# Calculated minimum direct gap, volume per atom and density of crystals that contain zirconium

VASP calculations with r2SCAN provided the minimum direct gap, volume per atom and density of the 13 crystals that contain zirconium in the table. Unlike the other columns, the mean atomic mass is obtained directly from the formula and not from the calculations.

```
crystal            structure  minimum direct gap (eV)  volume per atom (Å³)  density (g/cm³)  mean atomic mass (u)
Zr3GeO8                 Amm2                      3.4                11.079             5.92                  39.5
ZrHfTi2O8               Imm2                      2.9                11.540             5.92                  41.1
ZrHf2GeO8               Cmmm                      3.0                11.729             7.65                  54.1
Zr3Si3N8                  C2                      2.0                11.894             4.69                  33.6
ZrHf2TiO8               C2/m                      2.9                12.010             7.19                  52.0
Ca2ZrTiO6               I4/m                      3.3                12.204             4.29                  31.5
Zr2HfGeO8               C222                      4.3                13.217             5.88                  46.8
ZrTiGe2O6               Amm2                      2.7                13.330             4.74                  38.0
ZrSiSn2O6               Amm2                      2.4                13.359             5.63                  45.3
LuZrNO2                 Pmma                      1.7                13.834             7.49                  62.4
ZrHfPb2O6               I4mm                      3.1                14.386             9.00                  78.0
Ba3Zr2HfO9              Cmmm                      4.0                14.734             6.89                  61.1
BaZrO3      cubic perovskite                      3.9                14.964             6.14                  55.3
```

The density ranges from 4.29 g/cm³ for Ca2ZrTiO6 to 9.00 g/cm³ for ZrHfPb2O6. A higher mean atomic mass tends to accompany a higher density, though not in every case. ZrSiSn2O6 and Zr3GeO8 are one exception. ZrSiSn2O6 has the higher mean atomic mass of the two, 45.3 u compared with 39.5 u, while its density, 5.63 g/cm³, is lower than that of Zr3GeO8, 5.92 g/cm³. Although its atoms are heavier, ZrSiSn2O6 is the less dense of the two because they occupy more space, with a volume per atom of 13.359 Å³ against 11.079 Å³ for Zr3GeO8. In addition, Ba3Zr2HfO9 has a higher mean atomic mass than ZrHf2GeO8 (61.1 u and 54.1 u, respectively) but a lower density (6.89 g/cm³ and 7.65 g/cm³, respectively), which constitutes a further exception. For Ba3Zr2HfO9, the heavier atoms are more than offset by a larger volume per atom, 14.734 Å³ compared with 11.729 Å³ for ZrHf2GeO8, and Ba3Zr2HfO9 is consequently less dense than ZrHf2GeO8.